### Computed density and mean nearest-neighbour distance for crystals of space group Pm

For 11 crystals of space group Pm, the table gives the density and mean nearest-neighbour distance as calculated with LDA in SIESTA. Mean atomic masses are taken from the formulas, not from the calculations.

| crystal | mean atomic mass (u) | density (g/cm³) | mean nearest-neighbour distance (Å) |
|---|---|---|---|
| Pb3Sb | 185.8 | 10.46 | 3.24 |
| WMoTe4 | 131.7 | 8.87 | 2.73 |
| TiMoTe2Se2 | 92.8 | 6.92 | 2.59 |
| Al2Ga2Sb3P | 73.7 | 4.68 | 2.50 |
| NbWMo2Se5S3 | 80.0 | 6.96 | 2.45 |
| HfV3Si4 | 55.5 | 6.78 | 2.43 |
| Pt8Si3Ge | 143.1 | 16.43 | 2.38 |
| TiNi2PtSi4 | 59.1 | 7.41 | 2.36 |
| Co2Pt2SiGe3 | 94.3 | 11.19 | 2.36 |
| AlGa3In4N8 | 50.5 | 6.46 | 1.98 |
| Mg2ZnCdO4 | 36.3 | 4.80 | 1.98 |

The crystals with a higher mean atomic mass mostly also have a larger mean nearest-neighbour distance. Against this tendency, Pt8Si3Ge has a higher mean atomic mass than TiMoTe2Se2 (143.1 u and 92.8 u) and still a smaller mean nearest-neighbour distance (2.38 Å and 2.59 Å).